Calculated volume per atom, minimum direct gap and formation energy for crystals of space group R-3m that contain oxygen

For this exercise we calculated the volume per atom, minimum direct gap and formation energy of 11 crystals of space group R-3m that contain oxygen with HSE06, using VASP, and collected the results in the table. The column with the mean atomic mass comes straight from the formula, not from the calculations.

```
crystal	volume per atom (Å³)	mean atomic mass (u)	minimum direct gap (eV)	formation energy (eV/atom)
Cs2Sn2O3	26.605	78.75	1.7	-1.420
Cs2Ge2O3	24.114	65.58	1.8	-1.400
Cs2Pb2O3	27.780	104.03	2.1	-1.225
KInO2	16.887	46.48	2.2	-1.340
GaHO2	7.722	25.68	2.5	-0.643
ScAuO2	13.907	68.48	3.0	-2.363
CuScO2	12.873	35.12	3.7	-2.575
GaCuO2	11.038	41.32	3.8	-1.458
AlCuO2	9.984	30.63	4.0	-2.227
ScAgO2	13.930	46.21	4.2	-2.433
SrCaO2	15.528	39.92	5.2	-2.889
```

The volume per atom is largest for Cs2Pb2O3, at 27.780 Å³, and smallest for GaHO2, at 7.722 Å³. Compare the volume per atom with the mean atomic mass: where one is larger, the other is usually higher too.

The tendency does not hold for KInO2 and ScAuO2. The volume per atom of KInO2 is larger, 16.887 Å³ against 13.907 Å³, but its mean atomic mass, 46.48 u, is lower than that of ScAuO2, 68.48 u. A clean trend appears in Cs2Ge2O3 24.114 Å³, Cs2Sn2O3 26.605 Å³, Cs2Pb2O3 27.780 Å³: with each step down the group, the volume per atom rises. Among the crystals that contain caesium, 3 in number, the volume per atom averages 26.166 Å³. The other crystals average 12.734 Å³.